Here we compare band gaps for 10 crystals that contain oxygen. The values come from calculations with RPBE, run in GPAW 26.7.0. Before these calculations, the crystal structures had been relaxed with another method, PBEsol. One column is different. The mean atomic mass comes from the formula, not from the calculations. Not all of these crystals may be possible to make. The calculations do not settle this, and some exist only on paper.

| crystal | mean atomic mass (u) | band gap (eV) |
|---|---|---|
| NbAgSO2 (Ima2) | 53 | 1.13 |
| TaSbO5 (Amm2) | 55 | 1.38 |
| Hf2SiGeO8 (Cmmm) | 49 | 1.76 |
| SiGe2SnO8 (P2/m) | 35 | 1.84 |
| SrLi2Nb2O7 (Cmcm) | 33 | 1.85 |
| SnO2 (P3_121) | 50 | 1.93 |
| MgSnO3 (R3c) | 38 | 2.46 |
| ZrHfPb2O6 (Fm-3m) | 78 | 2.51 |
| SiGeO4 (P-42_1m) | 27 | 3.07 |
| ZrHf3O8 (P1) | 63 | 3.79 |

Compare the two ends. ZrHf3O8 shows the largest band gap, 3.79 eV. NbAgSO2 shows the smallest band gap, 1.13 eV. Knowing the band gap of a crystal here does not help predict its mean atomic mass.